### Calculated distance to the site's neighbours, substitution energy and change in volume per atom of chlorine-doped crystals

I calculated the distance to the site's neighbours, substitution energy and change in volume per atom of 11 chlorine-doped crystals with PET-OMat-S+D3(BJ), using UPET 0.3.1, and put the results in the table below.

| crystal | crystal structure | defect | mean distance to neighbours (Å) | substitution energy (eV) | change in volume (%) |
|---|---|---|---|---|---|
| MoS2 | P6_3/mmc | Cl-doped, +3.6% biaxial strain in the (0001) plane, cell of 24 atoms | 2.50 | 0.414 | 0.31 |
| WSe2 | P6_3/mmc | Cl-doped, cell of 24 atoms | 2.48 | 0.303 | -0.28 |
| MgZnSe2 | P3m1 | Cl-doped, cell of 36 atoms | 2.70 | 0.163 | 0.62 |
| WMo3Se3S5 | Pm | Cl-doped, cell of 24 atoms | 2.48 | 0.032 | -0.27 |
| CdS | wurtzite | Cl-doped, cell of 36 atoms | 2.77 | -0.102 | 0.84 |
| Se | P3_121 | Cl-doped, −2.25% biaxial strain in the (0001) plane, cell of 27 atoms | 2.65 | -0.172 | 0.42 |
| GaIn3Se4 | P3m1 | Cl-doped, cell of 32 atoms | 2.72 | -0.291 | 0.03 |
| HgS | P3_221 | Cl-doped, cell of 24 atoms | 2.64 | -0.389 | 0.56 |
| HfS2 | CdI2 type | Cl-doped, cell of 27 atoms | 2.67 | -0.523 | -0.36 |
| HfSnSe3S | P3m1 | Cl-doped, cell of 24 atoms | 2.78 | -0.568 | 0.54 |
| BiSb3Te5Se | R3m | Cl-doped, cell of 40 atoms | 2.93 | -0.689 | 0.60 |

In general, the substitution energy goes down as the distance to the site's neighbours goes up. Where the distance to the site's neighbours is larger, the substitution energy tends to be lower. I'd point to Cl-doped MgZnSe2 and Cl-doped HgS as one exception. The distance to the site's neighbours is 2.70 Å for Cl-doped MgZnSe2 and 2.64 Å for Cl-doped HgS, while the substitution energy is 0.163 eV for Cl-doped MgZnSe2 and -0.389 eV for Cl-doped HgS, so the substitution energy of Cl-doped MgZnSe2 is higher despite its larger distance to the site's neighbours. The distance to the site's neighbours of Cl-doped CdS (2.77 Å) is very close to that of Cl-doped HfSnSe3S (2.78 Å). Their substitution energy is not: I get -0.102 eV and -0.568 eV. Of all the entries, Cl-doped MoS2 comes out with the highest substitution energy (0.414 eV), while the lowest substitution energy belongs to Cl-doped BiSb3Te5Se (-0.689 eV). The defects are neutral, and their energies refer to atoms exchanged with the pure elements.